Crystals that contain arsenic: density and mean nearest-neighbour distance

The density and mean nearest-neighbour distance listed here for 10 crystals that contain arsenic are calculated values (LDA, VASP 6.6.1). The mean atomic mass is given by the formula rather than calculated.

```
crystal           mean atomic mass (u)  density (g/cm³)  mean nearest-neighbour distance (Å)
AlGa3AsN3 (P3m1)                    44             5.59                                1.985
In7BAs2P6 (Pm)                      72             5.07                                2.387
Cu3PdAs2 (P-4m2)                    74             8.86                                2.436
Al7GaAs8 (Pm)                       54             3.97                                2.441
TiAs (rock salt)                    61             6.20                                2.543
GaIn5As6 (Pm)                       91             5.70                                2.551
NbAs2 (C2/m)                        81             7.70                                2.584
TaNbAs2 (Imm2)                     106            10.38                                2.591
As2Te3 (C2/m)                      107             6.63                                2.842
Cs2YAsSe (P-6m2)                   102             4.27                                3.077
```

A higher mean atomic mass generally goes with a larger mean nearest-neighbour distance here, though not in every case. An exception: In7BAs2P6 has a higher mean atomic mass than Al7GaAs8 (72 u against 54 u), yet its mean nearest-neighbour distance is smaller (2.387 Å against 2.441 Å). Cs2YAsSe has the largest mean nearest-neighbour distance in the table (3.077 Å), and AlGa3AsN3 has the smallest mean nearest-neighbour distance (1.985 Å).